This page collects the change in volume per atom and substitution energy of 10 point defects in crystals that contain germanium, as calculated with MACE-MPA-0 in MACE 0.3.16.

```
crystal      crystal structure                      defect  change in volume (%)  substitution energy (eV)
AlGaGeO5                    Pc  Sn-doped, cell of 32 atoms                   2.3                     1.331
W4Si7Ge                   Amm2  Ni-doped, cell of 36 atoms                  -0.3                     0.774
BaMgAgGe2                I-4m2  Zn-doped, cell of 45 atoms                   0.2                     0.611
Ni4Pd3SiGe4               I4mm  In-doped, cell of 24 atoms                   3.2                     1.250
CoMoGe                   P-62m  Si-doped, cell of 27 atoms                  -0.7                    -0.901
ZnCdGe2P4                  I-4  In-doped, cell of 32 atoms                   0.4                     0.231
Ti3Co3SiGe2                P-6  As-doped, cell of 27 atoms                  -0.3                    -0.528
Si3Ge3N8                    Cc  In-doped, cell of 28 atoms                   3.5                     2.178
Si4Ge                      R3m  Al-doped, cell of 30 atoms                   1.1                     0.481
Si4GeSnN8                   Pm  Al-doped, cell of 28 atoms                   1.5                     0.872
```

The change in volume per atom and the substitution energy go roughly together in this table, in that a larger change in volume per atom usually comes with a higher substitution energy. Comparing In-doped ZnCdGe2P4 and Ni-doped W4Si7Ge shows an exception. The change in volume per atom is larger for In-doped ZnCdGe2P4 (0.4 %) than for Ni-doped W4Si7Ge (-0.3 %). The substitution energy, however, is lower for In-doped ZnCdGe2P4 (0.231 eV) than for Ni-doped W4Si7Ge (0.774 eV). Of all the entries, In-doped Si3Ge3N8 comes out with the largest change in volume per atom (3.5 %) and Si-doped CoMoGe with the smallest change in volume per atom (-0.7 %).